Crystals that contain oxygen compared by effective electron mass and minimum direct gap

We report here the effective electron mass and minimum direct gap of 9 crystals that contain oxygen. Each value comes from an SCAN calculation run in GPAW 26.7.0. Structural relaxation had been done separately, with r2SCAN, prior to the calculations reported here.

```
crystal            structure  electron mass (mₑ)  minimum direct gap (eV)
Hf2TiO6                P-3m1               2.212                     2.40
WSnO5                   I4mm               1.372                     2.76
TiO2                  P6_222               1.227                     4.04
Si3CO8                  P3m1               0.589                     5.82
La2LuTaO7               Cmmm               0.558                     3.41
SiO2                  P6_222               0.524                     6.46
YAlO3       cubic perovskite               0.471                     3.99
GeO2                  P6_222               0.384                     3.92
Zn2Ga3InO8              R-3m               0.238                     2.57
```

No clear connection between the minimum direct gap and the effective electron mass can be seen in these data. At the upper end of the effective electron mass column stands Hf2TiO6 with 2.212 mₑ. At the lower end stands Zn2Ga3InO8 with 0.238 mₑ.